What follows is a table of 7 crystals of space group P4/mmm that contain oxygen together with their density, volume per atom and band gap. The values are not measured but calculated, using PW91 as implemented in SIESTA. Unlike the other columns, the mean atomic mass requires no calculation of this kind, since it is fixed by the formula alone.

| crystal | density (g/cm³) | volume per atom (Å³) | band gap (eV) | mean atomic mass (u) |
|---|---|---|---|---|
| Ba2LuCu3O6 | 6.76 | 15.1 | 0.000 | 61.4 |
| SrZrAl2O6 | 5.30 | 10.3 | 1.692 | 32.9 |
| CaZrAl2O6 | 4.66 | 10.0 | 1.717 | 28.1 |
| MgZrAl2O6 | 4.51 | 9.8 | 1.883 | 26.5 |
| LiLaTi2O6 | 4.73 | 11.9 | 1.974 | 33.8 |
| NaLaTi2O6 | 4.91 | 12.0 | 1.923 | 35.4 |
| BaZrAl2O6 | 5.83 | 10.8 | 1.658 | 37.9 |

Comparing the band gap with the density, one finds that a larger band gap goes with a lower density in most of the table. The tendency does not hold everywhere. Compared with MgZrAl2O6, LiLaTi2O6 has the larger band gap (1.974 eV against 1.883 eV) but a density that is higher, 4.73 g/cm³ against 4.51 g/cm³. The largest band gap in the table belongs to LiLaTi2O6 and the smallest to Ba2LuCu3O6, the two values being 1.974 eV and 0.000 eV.

As is usual for PW91, the volumes here are likely to be slightly larger than measured, and the densities correspondingly slightly too low.